**Calculated bulk modulus, Young's modulus and formation energy for crystals of space group F-43m**

The following 15 crystals of space group F-43m were calculated with PET-OMat-S. The program was UPET. The table shows their bulk modulus, Young's modulus and formation energy.

| crystal | bulk modulus (GPa) | Young's modulus (GPa) | formation energy (eV/atom) |
|---|---|---|---|
| MgHfTlAg | 75 | 58 | 0.0531 |
| Zr5SiN8 | 206 | 244 | -1.3961 |
| ZrVMnOs | 207 | 208 | -0.2419 |
| LaGdAu4 | 88 | 26 | -0.5547 |
| NiCuRh4S8 | 112 | 81 | -0.4648 |
| FeCoRuGe | 207 | 158 | -0.1290 |
| ScZrPd4 | 148 | 160 | -0.6053 |
| ZrGaIr4 | 220 | 110 | -0.2902 |
| MnAlCoSi | 201 | 249 | -0.4520 |
| ZnCo4NiS8 | 108 | 100 | -0.4766 |
| YScIr4 | 202 | 230 | -0.7773 |
| LiTi4CuS8 | 75 | 77 | -1.2639 |
| SrLiTiH6 | 36 | 53 | -0.2208 |
| CsRbInAgCl6 | 25 | 24 | -1.5413 |
| ZnBe4Ag | 120 | 215 | -0.0064 |

A trend is visible. Crystals with a higher Young's modulus mostly show a higher bulk modulus. MnAlCoSi is an exception. Its Young's modulus is higher than that of ZrGaIr4 (249 GPa against 110 GPa). Yet its bulk modulus, 201 GPa, is lower than that of ZrGaIr4, 220 GPa.